## Crystals of space group P3m1: volume per atom and Young's modulus

The table below lists the volume per atom and Young's modulus of 13 crystals of space group P3m1. All values were calculated with PET-OMAD-S using UPET.

```json
[
  {"crystal": "ScAl2In3N6", "volume per atom (Å³)": 13.57, "Young's modulus (GPa)": 157.03},
  {"crystal": "CaMg2BiP", "volume per atom (Å³)": 25.10, "Young's modulus (GPa)": 69.52},
  {"crystal": "Al6AsP5", "volume per atom (Å³)": 20.85, "Young's modulus (GPa)": 106.67},
  {"crystal": "Zn3Te2Se", "volume per atom (Å³)": 26.11, "Young's modulus (GPa)": 64.04},
  {"crystal": "In3SbP2", "volume per atom (Å³)": 28.22, "Young's modulus (GPa)": 63.21},
  {"crystal": "MgCdSe2", "volume per atom (Å³)": 27.17, "Young's modulus (GPa)": 34.73},
  {"crystal": "TiTa2MoC2", "volume per atom (Å³)": 13.00, "Young's modulus (GPa)": 231.06},
  {"crystal": "GaBAs2", "volume per atom (Å³)": 17.90, "Young's modulus (GPa)": 133.21},
  {"crystal": "HfTi5CN5", "volume per atom (Å³)": 9.75, "Young's modulus (GPa)": 407.95},
  {"crystal": "AlIn2N3", "volume per atom (Å³)": 13.79, "Young's modulus (GPa)": 159.60},
  {"crystal": "AlGaInSb3", "volume per atom (Å³)": 30.66, "Young's modulus (GPa)": 59.81},
  {"crystal": "Al2PN", "volume per atom (Å³)": 14.97, "Young's modulus (GPa)": 119.20},
  {"crystal": "TaWMoP3", "volume per atom (Å³)": 14.56, "Young's modulus (GPa)": 296.35}
]
```

Of all the crystals listed, HfTi5CN5 has the highest Young's modulus, at 407.95 GPa. The lowest Young's modulus belongs to MgCdSe2, at 34.73 GPa. Crystals with a higher Young's modulus tend to have a smaller volume per atom. We should not read too much into this tendency. For TaWMoP3 the Young's modulus is 296.35 GPa and for ScAl2In3N6 it is 157.03 GPa, so TaWMoP3 has the higher Young's modulus. Its volume per atom, however, is larger, at 14.56 Å³ against 13.57 Å³.